Calculated maximum zone-centre phonon frequency without LO shift and minimum optical phonon frequency of crystals that contain sulfur

Here I collect 19 crystals that contain sulfur together with their maximum zone-centre phonon frequency without LO shift and minimum optical phonon frequency. All values come from my own PET-OMat-S calculations in UPET.

| crystal | structure | max. phonon at Γ, no LO shift (cm⁻¹) | min. optical phonon at Γ (cm⁻¹) |
|---|---|---|---|
| InAgSeS | R3m | 210.51 | 62.28 |
| Pb7Se3S4 | R3m | 217.38 | 19.56 |
| Cd2TeS | R3m | 239.80 | 28.81 |
| Cd5Te2S3 | I-4m2 | 251.53 | 29.71 |
| Ca3Se2S | P-6m2 | 279.97 | 71.49 |
| Mg2TeS | P-4m2 | 291.66 | 88.15 |
| Zn2HgSeS2 | P3m1 | 305.58 | 34.11 |
| Zn4CdSe3S2 | R3m | 315.12 | 33.62 |
| ZrCu2PbS4 | Pm | 332.08 | 36.31 |
| Cu2SeS | P3m1 | 336.12 | -37.93 |
| ZrTiS2 | P4mm | 336.45 | 29.61 |
| Ga4TeSeS2 | Pm | 340.90 | 47.88 |
| NaIrS2 | P-3m1 | 342.24 | 109.61 |
| Mg5Te4S | R3m | 353.55 | 25.25 |
| Ni5S8 | C2/m | 358.92 | 118.08 |
| Mg4CdSe3S2 | I-4m2 | 363.20 | 43.30 |
| NbInCS | R3m | 446.68 | 55.33 |
| ZnCoSn2S4 | P4/mmm | 448.79 | -124.00 |
| RuS2 | Pnnm | 466.65 | 152.87 |

I find the highest minimum optical phonon frequency for RuS2, at 152.87 cm⁻¹, and the lowest for ZnCoSn2S4, at -124.00 cm⁻¹. In this set, the minimum optical phonon frequency and the maximum zone-centre phonon frequency without LO shift appear to vary independently of each other. Among the 3 crystals that contain zinc, the minimum optical phonon frequency averages -18.76 cm⁻¹. Among the others it averages 55.02 cm⁻¹. Keep in mind how I read this table: any negative phonon frequency is an imaginary one, so the structure it belongs to is not stable in this form.